This table gives mean nearest-neighbour distance and surface energy for 12 films with (110) faces. They were computed in MACE 0.3.16 at the MACE-MPA-0 level.

| crystal | crystal structure | film | mean nearest-neighbour distance (Å) | surface energy (J/m²) |
|---|---|---|---|---|
| ThCl4(110) | I4_1/amd | 9.0 Å | 2.70 | 0.17 |
| ZnPdRuPb(110) | P4mm | 11.4 Å | 2.67 | 0.72 |
| Ti2AlRu(110) | P4/mmm | 8.8 Å | 2.62 | 1.73 |
| Al3NiCuIr(110) | P4mm | 6.3 Å | 2.51 | 1.41 |
| Fe2CoNi(110) | Pmmm | 6.2 Å | 2.47 | 2.03 |
| AlCo(110) | CsCl type | 12.1 Å | 2.44 | 2.10 |
| Fe3Co2Ni(110) | P4/mmm | 8.0 Å | 2.42 | 2.26 |
| PtSi(110) | Pnma | 9.1 Å | 2.41 | 1.44 |
| HfN(110) | rock salt | 4.8 Å | 2.19 | 2.54 |
| SnO2(110) | Pbcn | 3.7 Å | 2.01 | 1.04 |
| ZrO2(110) | I4_1/amd | 4.2 Å | 1.99 | 1.56 |
| HfTiO4(110) | I4_1md | 4.7 Å | 1.87 | 0.80 |

Within this table, the surface energy does not follow the mean nearest-neighbour distance in any clear way. The mean nearest-neighbour distance is largest for ThCl4(110) (2.70 Å) and smallest for HfTiO4(110) (1.87 Å).